You'll find 15 crystals that contain carbon listed below together with their minimum optical phonon frequency and maximum zone-centre phonon frequency without LO shift, each calculated with PET-OMat-S using UPET.

<table>
<tr><th>crystal</th><th>structure</th><th>min. optical phonon at Γ (cm⁻¹)</th><th>max. phonon at Γ, no LO shift (cm⁻¹)</th></tr>
<tr><td>Pt4BC</td><td>I4/mmm</td><td>-310</td><td>272</td></tr>
<tr><td>Y2Sc6CN</td><td>Fm-3m</td><td>68</td><td>291</td></tr>
<tr><td>Ta3NbC4</td><td>P4/mmm</td><td>106</td><td>600</td></tr>
<tr><td>Sc5C3N</td><td>P6_3mc</td><td>54</td><td>619</td></tr>
<tr><td>Ta2NbC3</td><td>P-6m2</td><td>80</td><td>669</td></tr>
<tr><td>HfNb5CN5</td><td>P4mm</td><td>28</td><td>674</td></tr>
<tr><td>TaNbVC3</td><td>Imm2</td><td>130</td><td>678</td></tr>
<tr><td>Ta2WMo3C6</td><td>Cm</td><td>39</td><td>679</td></tr>
<tr><td>Si3C</td><td>R3m</td><td>154</td><td>717</td></tr>
<tr><td>Al8Si3C3</td><td>Cm</td><td>47</td><td>761</td></tr>
<tr><td>Al4SiC2</td><td>R3m</td><td>90</td><td>806</td></tr>
<tr><td>OsBC</td><td>P6_3mc</td><td>-147</td><td>842</td></tr>
<tr><td>MnCrC2O6</td><td>R-3</td><td>-210</td><td>1364</td></tr>
<tr><td>ScPdC2</td><td>P4/nmm</td><td>-123</td><td>1386</td></tr>
<tr><td>Er2H2C</td><td>I-4m2</td><td>102</td><td>1489</td></tr>
</table>

There is no obvious link between the minimum optical phonon frequency and the maximum zone-centre phonon frequency without LO shift here. The minimum optical phonon frequency ranges from -310 cm⁻¹ for Pt4BC up to 154 cm⁻¹ for Si3C.

If you spot a minus sign among the phonon frequencies, that mode is imaginary, and it shows the structure is unstable in the form we've modelled. These results don't show whether each crystal can be made, and a few of them have only ever existed on paper.